Here we compare 6 crystals of space group Cmc2_1 in terms of their minimum direct gaps. The values were computed with LDA, using CP2K. The crystal structures had been relaxed beforehand with r2SCAN. The mean atomic mass is not a result of the calculations. It follows directly from the chemical formula.

```
crystal    minimum direct gap (eV)  mean atomic mass (u)
Ga2BP3                        1.37                 40.53
La2Ti2O7                      2.90                 44.14
Al4CO4                        4.05                 20.44
Zn2CdS3                       1.46                 56.56
La2TiGeO7                     2.60                 46.39
Ga2InP3                       0.93                 57.86
```

Crystals with a larger minimum direct gap mostly show a lower mean atomic mass, even if a few do not follow this pattern. A counterexample is provided by La2TiGeO7 and Ga2BP3. With a minimum direct gap of 2.60 eV, La2TiGeO7 lies above Ga2BP3 at 1.37 eV, but its mean atomic mass, at 46.39 u, is higher than the 40.53 u found for Ga2BP3.